**Calculated maximum shift of a host atom and defect formation energy for point defects in crystals that contain scandium**

The table lists maximum shift of a host atom and defect formation energy for 9 point defects in crystals that contain scandium. All values were calculated with PET-OMAD-S in UPET.

| crystal | crystal structure | defect | max. shift of a host atom (Å) | defect formation energy (eV) |
|---|---|---|---|---|
| YSc3B8 | P6/mmm | C interstitial, cell of 25 atoms | 0.453 | 2.59 |
| ScHf2C3 | P-3m1 | Sc vacancy, cell of 23 atoms | 0.091 | 8.51 |
| ScBiTeSeS | – | Se-on-S antisite (next to 2 Bi and 4 Sc), sheet, cell of 20 atoms | 0.085 | 0.25 |
| Sc2GaN3 | Immm | N vacancy (site 2 of 2), cell of 29 atoms | 0.067 | 2.91 |
| Sc3AlN4 | C2/m | N vacancy (next to 2 Al and 4 Sc), cell of 47 atoms | 0.146 | 3.52 |
| Y3Sc2InN6 | Pmm2 | In-on-Y antisite (site 3 of 3), cell of 24 atoms | 0.062 | 3.96 |
| ScIn3N4 | Pm-3m | N vacancy (next to 6 In), cell of 31 atoms | 0.007 | 1.28 |
| YSc4N5 | Immm | N vacancy (site 3 of 3), cell of 29 atoms | 0.129 | 3.61 |
| Sc5InN6 | C2/m | N vacancy (next to 6 Sc), cell of 35 atoms | 0.097 | 4.08 |

The C interstitial in YSc3B8 has the largest maximum shift of a host atom in the table: 0.453 Å. The N vacancy in ScIn3N4 has the smallest: 0.007 Å. The maximum shift of a host atom and the defect formation energy show no clear relation in this table. Split the table by whether the crystals contain yttrium. The 3 that do average 0.215 Å in maximum shift of a host atom. The rest average 0.082 Å.